Films with (11-20) faces: band gap and electron affinity

GPAW 26.7.0 calculations with HSE06@PBE give the band gap and electron affinity listed here for 8 films with (11-20) faces. All geometries come from an earlier relaxation with PBE.

| crystal | crystal structure | film | band gap (eV) | electron affinity (eV) |
|---|---|---|---|---|
| GaInN2(11-20) | R3m | 8.5 Å | 1.43 | 4.631 |
| GaBAs2(11-20) | R3m | 11.2 Å | 0.95 | 4.080 |
| ZnSiN2(11-20) | R3m | 7.7 Å | 2.50 | 3.991 |
| GaAlSb2(11-20) | R3m | 8.8 Å | 1.23 | 3.726 |
| Zn2CdHgS4(11-20) | P3m1 | 4.0 Å | 3.16 | 3.612 |
| Si5Sn(11-20) | P3m1 | 6.0 Å, H-capped | 2.11 | 3.127 |
| MgSiN2(11-20) | P3m1 | 7.8 Å | 2.98 | 2.767 |
| LiHF2(11-20) | R-3m | 4.6 Å | 9.26 | 1.108 |

Crystals with a larger band gap mostly have a smaller electron affinity. GaInN2(11-20) does not fit this trend. Its band gap is larger than that of GaBAs2(11-20) (1.43 eV against 0.95 eV), yet its electron affinity is larger (4.631 eV against 4.080 eV).